Results: Debye temperature, bulk modulus and longitudinal speed of sound of crystals that contain sodium

In the table, 12 crystals that contain sodium are listed together with their Debye temperature, bulk modulus and longitudinal speed of sound, obtained from PBEsol calculations performed in VASP.

```
crystal       structure  elastic Debye temperature (K)  bulk modulus (GPa)  longitudinal speed of sound (km/s)
NaLiAl2O4        C222_1                         593.95               86.55                                7.39
Na2MgSe2           Ibam                         211.65               26.54                                3.66
NaNbO3             Amm2                         467.06              154.69                                6.99
Na4IBr3           Pm-3m                         199.16               20.33                                3.22
KNa2Bi          Heusler                         183.32               18.15                                2.91
NaSbN2            I-42d                         348.08               66.16                                4.84
KNa2N9             C2/m                         235.27               23.06                                4.11
Na3SbSe4          I-43m                         132.16               22.39                                2.68
RbNa3Li4O4           Pm                         403.84               32.30                                4.72
NaAl2AgSe4          I-4                         197.98               46.66                                3.90
NaPt2       cubic Laves                         309.61              142.31                                4.32
Cs3NaCl4          Pm-3m                         151.82               15.85                                2.88
```

A broad positive relation between Debye temperature and longitudinal speed of sound is observed: a higher Debye temperature mostly goes with a higher longitudinal speed of sound. This does not hold for Na2MgSe2 compared with NaAl2AgSe4. With a higher Debye temperature, 211.65 K versus 197.98 K, Na2MgSe2 nonetheless has a lower longitudinal speed of sound, 3.66 km/s versus 3.90 km/s. Of the crystals listed, NaLiAl2O4 has the highest longitudinal speed of sound, 7.39 km/s, and Na3SbSe4 has the lowest longitudinal speed of sound, 2.68 km/s. The mean longitudinal speed of sound is 6.37 km/s among the 3 crystals that contain oxygen and 3.61 km/s among those that do not.

No statement on the synthesis of these crystals is implied by the calculations, and a number of them are hypothetical.